For 12 crystals that contain cadmium, the effective electron mass and band gap were calculated with PBE using GPAW 26.7.0, and the results are collected below. The listed mean atomic mass derives from composition alone, not from the calculations.

| crystal | structure | electron mass (mₑ) | band gap (eV) | mean atomic mass (u) |
|---|---|---|---|---|
| MgZnCd6Hg2Te10 | Pm | 0.037 | 0.327 | 122.1 |
| Zn2Cd4Te3Se3 | Cm | 0.060 | 0.467 | 100.0 |
| Cd2SeS | P-4m2 | 0.081 | 0.712 | 84.0 |
| MgZnCd2Te4 | Ama2 | 0.096 | 1.003 | 103.1 |
| MgBeCd2Te4 | Cm | 0.116 | 1.290 | 96.1 |
| Mg4Cd2Te3Se2S | Cm | 0.180 | 1.167 | 74.6 |
| Cd4SiSnO8 | F-43m | 0.183 | 0.439 | 51.7 |
| CaCdAsI | Pmm2 | 0.229 | 1.089 | 88.6 |
| MnCdS2 | Cm | 0.239 | 1.164 | 57.9 |
| K4CdP2 | R-3m | 0.268 | 0.838 | 47.2 |
| MgCdSiGeO6 | R3 | 0.300 | 2.822 | 33.3 |
| Cd2SnF6 | Cmmm | 0.626 | 2.095 | 50.8 |

The effective electron mass is largest for Cd2SnF6, at 0.626 mₑ, and smallest for MgZnCd6Hg2Te10, at 0.037 mₑ. In most cases, the larger the effective electron mass, the lower the mean atomic mass. The trend does not hold for MgBeCd2Te4 and Cd2SeS, among others: MgBeCd2Te4 has the larger effective electron mass of the two (0.116 mₑ against 0.081 mₑ) but a higher mean atomic mass (96.1 u against 84.0 u). A further departure occurs for CaCdAsI and Mg4Cd2Te3Se2S: although CaCdAsI has a larger effective electron mass (0.229 mₑ versus 0.180 mₑ), its mean atomic mass (88.6 u) is higher than that of Mg4Cd2Te3Se2S (74.6 u). A mean effective electron mass of 0.064 mₑ holds for the 3 crystals that contain zinc, compared with 0.247 mₑ for the remaining ones.